We calculated the density, lattice parameter a and band gap for 6 crystals with the rock-salt structure that contain chlorine, using PBE in ABINIT, and collected the results in the table that follows. Unlike the other columns, the mean atomic mass follows from the formula alone.

```
crystal	density (g/cm³)	mean atomic mass (u)	a (Å)	band gap (eV)
LiCl	2.0	21.2	5.16	6.212
NaCl	2.1	29.2	5.71	4.962
KCl	1.9	37.3	6.38	5.049
AgCl	5.4	71.7	5.61	0.929
CsCl	3.2	84.2	7.07	4.844
TlCl	5.7	119.9	6.53	2.563
```

If you run down the column, CsCl has the largest lattice parameter a at 7.07 Å, and LiCl has the smallest at 5.16 Å. Looking across the table, a larger lattice parameter a tends to come with a higher mean atomic mass. An exception is NaCl: its lattice parameter a is larger than that of AgCl (5.71 Å against 5.61 Å), yet its mean atomic mass is lower (29.2 u against 71.7 u).

Compared with measurement, band gaps from PBE usually come out too small.